## Lattice parameter a and density of crystals of space group R3m that contain nitrogen

We report the lattice parameter a and density of 7 crystals of space group R3m that contain nitrogen, calculated at the PBE+D4 level with CP2K. The mean atomic mass is set by the formula, not by the calculations.

```
crystal,mean atomic mass (u),a (Å),density (g/cm³)
ZnSiN2,30,3.063,4.777
Hg2BrN,124,3.918,8.413
AlGaSbN,58,3.149,5.348
CdSiN2,42,3.142,5.700
Al2B2AsN3,24,2.755,3.917
GaIn6As5N2,83,4.056,5.738
MgSiN2,20,3.091,3.045
```

The lattice parameter a is largest for GaIn6As5N2 (4.056 Å) and smallest for Al2B2AsN3 (2.755 Å). The lattice parameter a and the mean atomic mass broadly rise together: where the lattice parameter a is larger, the mean atomic mass is mostly higher. Compare GaIn6As5N2 and Hg2BrN: the lattice parameter a is larger for GaIn6As5N2 (4.056 Å against 3.918 Å), while the mean atomic mass of GaIn6As5N2 is lower (83 u against 124 u).

Calculations of this kind do not show whether all of these crystals can be made, and some of them exist only on paper.